Below are 8 crystals of three elements with their mean nearest-neighbour distance and formation energy. The values come from PBEsol calculations run in the unnamed plane-wave code.

| crystal | mean nearest-neighbour distance (Å) | formation energy (eV/atom) |
|---|---|---|
| LiSiPb (P6_3/mmc) | 2.8796 | 0.091 |
| TaWC2 (R-3m) | 2.1897 | −0.256 |
| TaVC2 (R-3m) | 2.1290 | −0.578 |
| Mg2ZnO3 (P2_1/m) | 2.1040 | −2.303 |
| ZrHf3O8 (P1) | 2.0603 | −3.536 |
| HfTiO4 (P2_1/c) | 1.9675 | −3.292 |
| WSO6 (P4/mmm) | 1.7603 | −1.008 |
| PrBC (I4mm) | 1.7591 | 0.167 |

Knowing the mean nearest-neighbour distance of a crystal here says little about its formation energy. Among these crystals, PrBC has the highest formation energy (0.167 eV/atom) and ZrHf3O8 the lowest formation energy (−3.536 eV/atom).